### Table of longitudinal speed of sound, Debye temperature and formation energy for crystals of three elements

Below are longitudinal speed of sound, Debye temperature and formation energy of 6 crystals of three elements. All values were calculated in MACE with MACE-MPA-0+D3(BJ).

```
crystal,structure,longitudinal speed of sound (km/s),elastic Debye temperature (K),formation energy (eV/atom)
Lu4SO5,C2,4.541,314,-3.538
AlInO3,R32,7.283,588,-2.443
LaLuS3,P2_1/m,4.010,243,-2.190
GaInO3,R-3,6.409,491,-1.922
CsLaTe2,R-3m,3.037,164,-1.480
AuSbO4,C2/c,3.134,225,-0.865
```

At -0.865 eV/atom, the formation energy of AuSbO4 is the highest formation energy in the table. At -3.538 eV/atom, that of Lu4SO5 is the lowest formation energy. In most cases a crystal with a higher Debye temperature has a lower formation energy. Compared with Lu4SO5, AlInO3 has the higher Debye temperature (588 K against 314 K), yet its formation energy of -2.443 eV/atom is higher than the -3.538 eV/atom of Lu4SO5.